## The Drude plasma energy, Fermi velocity, product of resistivity and mean free path and lattice parameter a of crystals of the Cu3Au type that contain palladium

None of the numbers below were measured. The Drude plasma energy, Fermi velocity, product of resistivity and mean free path and lattice parameter a of these 7 crystals of the Cu3Au type that contain palladium were calculated with r2SCAN in the unnamed code.

```
crystal  Drude plasma energy (eV)  mean Fermi velocity (×10⁵ m/s)  resistivity × mean free path (×10⁻¹⁶ Ω m²)   a (Å)
TiPd3                       2.689                            2.69                                       30.78  3.8926
AuPd3                       6.386                            3.09                                        7.03  3.9621
MgPd3                       6.043                            3.31                                        8.41  3.9314
LuPd3                       4.973                            4.69                                       12.97  4.0492
LaPd3                       4.620                            7.88                                       18.97  4.2011
Au3Pd                       7.302                            9.26                                        9.89  4.0684
Ag3Pd                       7.415                            9.82                                        9.99  4.0491
```

Of all the crystals here, LaPd3 has the largest lattice parameter a (4.2011 Å) and TiPd3 the smallest (3.8926 Å). Crystals with a higher Fermi velocity tend to have a larger lattice parameter a as well, though not in every case. Not every crystal fits. Ag3Pd has a Fermi velocity of 9.82 ×10⁵ m/s and LaPd3 one of 7.88 ×10⁵ m/s, so the Fermi velocity of Ag3Pd is higher. Yet the lattice parameter a of Ag3Pd is smaller: 4.0491 Å against 4.2011 Å.